We calculated the minimum optical phonon frequency, maximum zone-centre phonon frequency without LO shift, volume per atom and density for 17 crystals that contain sulfur and collected the results in the table below. The method was PET-OMAD-S, and the program was UPET.

```
crystal,min. optical phonon at Γ (cm⁻¹),"max. phonon at Γ, no LO shift (cm⁻¹)",volume per atom (Å³),density (g/cm³)
CrWMoTeS12 (P4),-52.75,575,25.6,3.4
Ag3PS4 (I-42m),29.06,478,20.8,4.8
Hf2SN (P4/mmm),-58.38,442,14.1,11.9
Co2Sb2SO (Pm),78.08,401,15.1,7.5
ZrCuAgHgS4 (I-4),37.24,361,22.1,5.6
Ag3AsS4 (I-42m),23.39,348,21.9,5.0
Zn3HgS4 (Pm),31.76,338,20.6,5.3
KInS2 (I-42d),58.09,336,28.4,3.2
MgCdSn2PbS5 (I4mm),-32.70,314,22.2,5.5
Ba2SbPS6 (Fm-3m),-119.04,310,22.8,4.5
GaCuTeS (I2_12_12_1),51.99,295,22.3,5.5
SrHfSb2S2 (P4mm),-91.58,284,23.7,6.7
Cd5Te2Se2S (R3m),22.52,270,29.7,5.6
Cd8Te3Se4S (P3m1),15.06,270,29.9,5.7
Cd3Te2S (I-4m2),31.64,234,30.8,5.6
ZnPb3Se2S2 (I4/mmm),-93.28,174,24.9,7.6
Sn6Te3Se2S (C2/m),18.57,141,28.1,6.3
```

When we sorted the crystals by volume per atom, the maximum zone-centre phonon frequency without LO shift mostly went the other way: where the volume per atom was larger, the maximum zone-centre phonon frequency without LO shift was usually lower. The trend did not hold for every pair. CrWMoTeS12 had the larger volume per atom (25.6 Å³ against 20.6 Å³), yet its maximum zone-centre phonon frequency without LO shift (575 cm⁻¹) was higher than that of Zn3HgS4 (338 cm⁻¹).

Looking down the volume per atom column, we found the largest value for Cd3Te2S (30.8 Å³) and the smallest for Hf2SN (14.1 Å³). Among the crystals, 6 contain tellurium. Their mean volume per atom was 27.7 Å³, while the others had a mean volume per atom of 21.5 Å³. A close look at KInS2 and Sn6Te3Se2S was useful. Their volume per atom was almost equal, 28.4 Å³ and 28.1 Å³, yet the maximum zone-centre phonon frequency without LO shift was 336 cm⁻¹ for KInS2 and 141 cm⁻¹ for Sn6Te3Se2S. Some frequencies in the table came out negative. By convention, these represented imaginary frequencies, which meant the structure could not remain stable as it was. It is worth keeping in mind that these calculations said nothing about whether every crystal here can be made. Some are known only on paper.